# Point defects in crystals that contain nitrogen: density of states near the Fermi level and change in volume per atom

Here are density of states near the Fermi level and change in volume per atom for 12 point defects in crystals that contain nitrogen. Every value was calculated with PBEsol, using Quantum ESPRESSO.

```
crystal,crystal structure,defect,DOS within 0.4 eV of the Fermi level (states/eV per atom),change in volume (%)
HfMoN2,P-6m2,11.1% V,0.54,-0.7
Ti2NbVN4,Pmmm,6.25% H,0.55,-0.5
Zr6CN5,Cmmm,20% O,0.34,-0.1
ZrTiN2,P4/mmm,25% O,0.50,0.3
TiN,rock salt,25% O,0.46,0.3
Ga6AsP2N3,P3m1,16.7% Mg,0.16,0.8
Nb2W3C2N3,P3m1,25% Hf,0.28,0.9
HfN,rock salt,"F-doped, cell of 32 atoms",0.31,1.3
Ta2VN3,P-6,25% Hf,0.19,1.7
TaNbN2,Pmm2,"Se-doped, cell of 24 atoms",0.12,5.2
TaWN2,Pmm2,25% F,0.50,6.1
B4AsN3,Pmm2,12.5% Ge,0.16,10.7
```

Crystals with a higher density of states near the Fermi level mostly have a smaller change in volume per atom, though not in every case. TaWN2 with 25% F goes against this: its density of states near the Fermi level is higher than that of Ga6AsP2N3 with 16.7% Mg (0.50 states/eV per atom against 0.16 states/eV per atom), yet its change in volume per atom is larger, 6.1 % against 0.8 %. For HfMoN2 with 11.1% V the change in volume per atom is -0.7 %, the smallest in the set, whereas B4AsN3 with 12.5% Ge reaches 10.7 %, the largest.